Maximum shift of a host atom and gap between filled and empty levels of point defects in crystals that contain oxygen, as calculated

Let's start with the table. It holds the maximum shift of a host atom and gap between filled and empty levels of 14 point defects in crystals that contain oxygen, all computed with PBEsol in VASP 6.6.1.

| crystal | crystal structure | defect | max. shift of a host atom (Å) | gap between filled and empty levels (eV) |
|---|---|---|---|---|
| Li3TaO4 | I-43m | O vacancy (next to 3 Li and 3 Ta), cell of 31 atoms | 0.08 | 1.590 |
| AlGaIn2O6 | P-6m2 | O vacancy (next to 3 Ga), cell of 29 atoms | 0.10 | 1.551 |
| AlHO2 | Pmn2_1 | H interstitial, cell of 33 atoms | 0.11 | 1.428 |
| SnO2 | P4_2/mnm | Li interstitial, cell of 25 atoms | 0.12 | 0.000 |
| MgZn4O5 | R3m | O vacancy (site 3 of 5), cell of 29 atoms | 0.18 | 0.859 |
| MgIr2O4 | spinel | Mg vacancy, cell of 27 atoms | 0.20 | 0.000 |
| Al2CoO4 | spinel | Al vacancy, cell of 27 atoms | 0.22 | 0.000 |
| ZnCdO2 | R3m | O vacancy (next to 3 Cd and 1 Zn), cell of 27 atoms | 0.33 | 1.265 |
| MnAl2O4 | spinel | Al vacancy, cell of 27 atoms | 0.34 | 0.000 |
| Ag2O3 | Fdd2 | Ag vacancy, cell of 29 atoms | 0.40 | 0.000 |
| SrAl4O7 | C2/c | Al vacancy (site 2 of 2), cell of 23 atoms | 0.49 | 0.107 |
| HfSn3O8 | Cmmm | Sn vacancy (site 1 of 2), cell of 23 atoms | 0.53 | 0.000 |
| YTaO4 | P2/c | Ta vacancy, cell of 23 atoms | 0.73 | 0.000 |
| LiCo3O6 | C2/m | Co vacancy (site 2 of 2), cell of 29 atoms | 1.67 | 0.000 |

Of all the crystals here, the Co vacancy in LiCo3O6 has the largest maximum shift of a host atom, at 1.67 Å, and the O vacancy in Li3TaO4 has the smallest, at 0.08 Å. As a rough pattern, crystals with a larger maximum shift of a host atom tend to have a smaller gap between filled and empty levels, though not every pair follows it. Not every pair fits. For the Al vacancy in SrAl4O7 the maximum shift of a host atom is 0.49 Å and for the Li interstitial in SnO2 it is 0.12 Å, so the Al vacancy in SrAl4O7 is ahead there. Its gap between filled and empty levels, however, is larger: 0.107 eV for the Al vacancy in SrAl4O7, 0.000 eV for the Li interstitial in SnO2.